Here are 7 films with (11-20) faces that contain nitrogen. We calculated their density of states near the Fermi level and work function with PW91, using SIESTA. Before these runs, the structures had already been relaxed, using PBEsol.

| crystal | crystal structure | film | DOS within 0.2 eV of the Fermi level (states/eV per atom) | work function (eV) |
|---|---|---|---|---|
| HfMoN2(11-20) | P-6m2 | 7.2 Å | 0.419 | 2.70 |
| TaNbN(11-20) | P3m1 | 6.2 Å | 0.708 | 3.10 |
| ZrV2CN2(11-20) | P3m1 | 4.5 Å | 0.645 | 3.36 |
| NbN(11-20) | WC type | 7.3 Å | 0.541 | 3.67 |
| NbMoN2(11-20) | P-6m2 | 5.9 Å | 0.445 | 3.75 |
| TaN(11-20) | WC type | 7.3 Å | 0.517 | 4.04 |
| WN(11-20) | WC type | 10.0 Å | 0.426 | 4.18 |

The density of states near the Fermi level runs from 0.419 states/eV per atom for HfMoN2(11-20) up to 0.708 states/eV per atom for TaNbN(11-20). The density of states near the Fermi level doesn't tell you much about the work function here. They aren't related in any clear way. The density of states near the Fermi level of HfMoN2(11-20) is 0.419 states/eV per atom. For WN(11-20) it's 0.426 states/eV per atom. Almost the same. But the work function is 2.70 eV for one and 4.18 eV for the other.